## Sheets that contain selenium: electron affinity, mean nearest-neighbour distance and band gap from calculations

The table below lists 7 sheets that contain selenium with their electron affinity, mean nearest-neighbour distance and band gap. All of these values come from rev-vdW-DF2 calculations run in CP2K.

```
crystal	form	electron affinity (eV)	mean nearest-neighbour distance (Å)	band gap (eV)
GaInSe2	single layer	4.590	2.536	1.530
PbSe	single layer	3.274	2.833	1.352
YGeSbSe4	single layer	4.819	2.719	1.270
NbReSe4	single layer	4.185	2.544	1.197
InSe	turned 180°, Se over In	4.963	2.687	0.927
GeBiSbSe4	single layer	5.037	2.785	0.793
GeSn2Se6	single layer	5.719	2.656	0.431
```

Roughly speaking, the crystals with the larger band gap are the ones with the smaller electron affinity, though there are exceptions. Not every pair fits. For GaInSe2 the band gap is 1.530 eV and for PbSe it is 1.352 eV, so GaInSe2 is ahead there. Its electron affinity, however, is larger: 4.590 eV for GaInSe2, 3.274 eV for PbSe.